### Computed maximum atomic spin moment and gap between filled and empty levels for point defects in crystals that contain oxygen

Listed below are the maximum atomic spin moment and gap between filled and empty levels of 9 point defects in crystals that contain oxygen, as calculated with HSE06 in the unnamed plane-wave code. The geometries used here had been obtained beforehand by relaxation with PBEsol.

```
crystal     crystal structure                            defect  max. spin moment of an atom (μB)  gap between filled and empty levels (eV)
LuScSi2O7                  C2      Si vacancy, cell of 32 atoms                              0.90                                       2.7
GeO2                   rutile                          12.5% Fe                              1.75                                       2.1
Ca2Ti2MnO8               C2/m  H interstitial, cell of 27 atoms                              2.61                                       1.7
SiGeO4                     C2        Bi-doped, cell of 36 atoms                              0.20                                       1.6
ScInSi2O7                  C2        Ga-doped, cell of 33 atoms                              0.38                                       1.5
GaCuW2O8                   P2  H interstitial, cell of 25 atoms                              0.65                                       0.9
V2Mn2O7                  C2/m      Mn vacancy, cell of 32 atoms                              3.98                                       0.4
CaZnO2                   P3m1        Cu-doped, cell of 48 atoms                              0.62                                       0.0
MgZn7O8                  Amm2                           6.25% N                              0.49                                       0.0
```

Within this set, the maximum atomic spin moment cannot be inferred from the gap between filled and empty levels, as no clear trend connects the two. A mean gap between filled and empty levels of 1.9 eV is obtained for the 3 crystals that contain silicon, and one of 0.8 eV for the rest.